## Formation energy, density, minimum direct gap and volume per atom of crystals of two elements

The table below lists the formation energy, density, minimum direct gap and volume per atom of 6 crystals of two elements, which we calculate with PBE+rVV10L in VASP 6.6.1.

\begin{tabular}{lrrrrr}
\hline
crystal & structure & formation energy (eV/atom) & density (g/cm³) & minimum direct gap (eV) & volume per atom (Å³) \\
\hline
Mg3P2 & Pn-3m & -0.49 & 2.07 & 1.2 & 21.7 \\
Si5Ge & P3m1 & 0.01 & 2.83 & 1.3 & 20.8 \\
SnC & zinc blende & 0.73 & 6.61 & 0.6 & 16.4 \\
SnC & wurtzite & 0.73 & 6.63 & 0.8 & 16.4 \\
SiC & wurtzite & -0.27 & 3.18 & 3.9 & 10.5 \\
SiC & P3m1 & -0.28 & 3.18 & 2.8 & 10.5 \\
\hline
\end{tabular}

In most cases, a higher formation energy goes together with a higher density. One departure is seen for Si5Ge, whose formation energy of 0.01 eV/atom is higher than the -0.28 eV/atom of SiC (P3m1), while its density of 2.83 g/cm³ is lower than the 3.18 g/cm³ of SiC (P3m1). For the 3 crystals that contain silicon, the mean formation energy is -0.18 eV/atom. For all others it is 0.32 eV/atom.